## Crystals that contain strontium: effective electron mass and density

This table shows the effective electron mass and density of 19 crystals that contain strontium. None of the values is measured: all were calculated in VASP 6.6.1 with PBE.

| crystal | electron mass (mₑ) | density (g/cm³) |
|---|---|---|
| Ba3SrMn4O12 (P-3m1) | 0.68 | 5.851 |
| Sr2ZrPbO6 (Amm2) | 0.26 | 6.197 |
| Sr2HfSnO6 (C2/m) | 0.39 | 6.829 |
| BaSrHf2O6 (Cmcm) | 0.55 | 7.849 |
| SrTiO3 (P6_3/mmc) | 0.67 | 4.810 |
| SrHf2PbO6 (I4mm) | 0.42 | 8.640 |
| Sr4Se3S (R-3m) | 0.40 | 4.232 |
| BaSrZr2O6 (Amm2) | 0.53 | 5.615 |
| SrTiO3 (P4mm) | 0.61 | 4.946 |
| BaSrTi2O6 (P4mm) | 0.63 | 5.366 |
| Sr2CaTi2O7 (I4mm) | 0.61 | 4.535 |
| BaSrZrSnO6 (Pmm2) | 0.40 | 6.053 |
| SrCaHf2O4F4 (Pm) | 1.77 | 6.634 |
| SrZrAg2Se4 (Cmm2) | 0.35 | 5.683 |
| SrZrAl2O6 (P-3m1) | 1.90 | 4.408 |
| BaSrCu4O4 (I-4m2) | 0.39 | 5.588 |
| Sr2MgTeO6 (Fm-3m) | 0.36 | 5.460 |
| BaSrHfSnO6 (I-4) | 0.37 | 7.205 |
| SrZnS2 (R-3m) | 0.19 | 4.135 |

Knowing the effective electron mass of a crystal here tells us little about its density. The 5 crystals that contain hafnium have a mean density of 7.431 g/cm³, while the others average 5.206 g/cm³. The density ranges from 4.135 g/cm³ for SrZnS2 to 8.640 g/cm³ for SrHf2PbO6.